## Calculated lattice parameter a, shear modulus and Debye temperature for crystals of space group P31m

Here I have collected lattice parameter a, shear modulus and Debye temperature for 11 crystals of space group P31m. All values were calculated with Stillinger-Weber, using LAMMPS.

```
crystal,a (Å),shear modulus (GPa),elastic Debye temperature (K)
Zn6Cd6TeSe2S9,7.03,37.33,321.8
CdHg5S6,7.17,26.72,219.3
Cd6SeS5,7.19,39.73,316.6
Cd12TeSe2S9,7.25,36.90,299.1
Hg6TeS5,7.29,22.07,188.7
Zn3Hg3Te2Se3S,7.31,23.56,207.1
Zn6Te5S,7.33,25.11,238.7
Cd6Se5S,7.37,32.79,265.9
CdHg5Se6,7.44,20.61,178.0
Cd3Hg3Te2SeS3,7.46,22.86,201.8
CdHg5Te6,7.92,15.28,145.6
```

Crystals with a higher Debye temperature tend to have a higher shear modulus as well, though not in every case. The tendency does not hold for Zn6Cd6TeSe2S9 and Cd6SeS5. Although Zn6Cd6TeSe2S9 has the higher Debye temperature, 321.8 K compared with 316.6 K, its shear modulus of 37.33 GPa is lower than the 39.73 GPa of Cd6SeS5.